The table lists the densities of states near the Fermi level of 12 crystals that contain silicon, calculated with AM05 in Quantum ESPRESSO. Structural relaxation preceded the calculations and was carried out with PBE. The column for mean atomic mass is derived from the formula and does not depend on the calculations.

```
crystal      structure  mean atomic mass (u)  DOS within 0.2 eV of the Fermi level (states/eV per atom)
TiSi              Cmmm                  38.0                                                      0.564
CoNi2Si6         P-3m1                  38.3                                                      0.194
TiCoRuSi6         I4mm                  41.8                                                      0.436
CoPdRuSi6         I4mm                  48.3                                                      0.409
ZrTiSi2         Pmn2_1                  48.8                                                      0.305
Ti2VWSi4          Pmm2                  55.4                                                      0.514
ZrVSi           P4/nmm                  56.8                                                      0.500
ZrSi              Pnma                  59.7                                                      0.272
Ti3TaSi2Ge2       Pmmm                  65.7                                                      0.633
HfTiSi2         Pmn2_1                  70.6                                                      0.279
La2Pd3IrSi4       P4mm                  90.2                                                      0.560
NiPt3Si4            Pm                  94.5                                                      0.279
```

Sorting the crystals by density of states near the Fermi level does not produce any clear ordering in mean atomic mass.